This table collects calculated values of minimum direct gaps for 12 crystals of three elements. The calculations used LDA as implemented in GPAW 26.7.0. A separate relaxation with PBEsol supplied the crystal structures. The column of mean atomic masses is taken from the formulas rather than computed.

| crystal | mean atomic mass (u) | minimum direct gap (eV) |
|---|---|---|
| Lu2Si2O7 (Fd-3m) | 47 | 5.2 |
| KClO3 (R3m) | 25 | 5.0 |
| SrHfO3 (P4mm) | 63 | 3.9 |
| NaNO3 (R-3c) | 17 | 3.2 |
| CaZnO2 (Pmmn) | 34 | 2.9 |
| Y3Al5N8 (Cm) | 32 | 2.5 |
| KIO3 (R3m) | 43 | 2.1 |
| Y2MgSe4 (spinel) | 74 | 1.0 |
| Os4Si3Ge (R3) | 115 | 0.5 |
| ZrHf3S8 (P-4m2) | 74 | 0.5 |
| InAlSb2 (Cm) | 96 | 0.3 |
| Cd7HgTe8 (Cm) | 126 | 0.3 |

A mean minimum direct gap of 3.7 eV holds for the 6 crystals that contain oxygen. The rest have a mean of 0.8 eV. The mean atomic mass and the minimum direct gap broadly run in opposite directions. Compare Lu2Si2O7 with NaNO3. The mean atomic mass is 47 u for Lu2Si2O7 and 17 u for NaNO3. The minimum direct gap, however, is 5.2 eV for Lu2Si2O7 and 3.2 eV for NaNO3, so it is larger for Lu2Si2O7. The tendency also fails for SrHfO3 and Y3Al5N8. The mean atomic mass is higher for SrHfO3 (63 u) than for Y3Al5N8 (32 u). The minimum direct gap, by contrast, is larger for SrHfO3 (3.9 eV) than for Y3Al5N8 (2.5 eV).